Densities of states near the Fermi level for a set of crystals that contain ruthenium

I calculated the densities of states near the Fermi level of 9 crystals that contain ruthenium with AM05 in VASP, and the results are in the table below. Before these calculations, the structures had been relaxed with PBE. The mean atomic mass in the table is not a result of the calculations. It follows directly from the formula.

| crystal | structure | DOS within 0.2 eV of the Fermi level (states/eV per atom) | mean atomic mass (u) |
|---|---|---|---|
| NiAgRu | Fmm2 | 1.6 | 89.2 |
| Pt2Ru | CdI2 type | 1.3 | 163.7 |
| PdRuGe | P4/nmm | 1.3 | 93.4 |
| Ir2Ru | CdI2 type | 0.9 | 161.8 |
| TiRu2Mo | P4/mmm | 0.8 | 86.5 |
| RbRuMoAs2 | I-4m2 | 0.6 | 86.5 |
| K2RuMoO6 | P4/mmm | 0.3 | 37.1 |
| Zr2RuN3 | P-3m1 | 0.3 | 54.3 |
| RuCS | Pmn2_1 | 0.2 | 48.4 |

- NiAgRu has the highest density of states near the Fermi level in the table, 1.6 states/eV per atom, and RuCS the lowest, 0.2 states/eV per atom.
- On the whole, the mean atomic mass tends to be higher where the density of states near the Fermi level is higher.
- Compare NiAgRu and Ir2Ru: the density of states near the Fermi level is higher for NiAgRu (1.6 states/eV per atom, against 0.9 states/eV per atom), but the mean atomic mass is lower (89.2 u, against 161.8 u).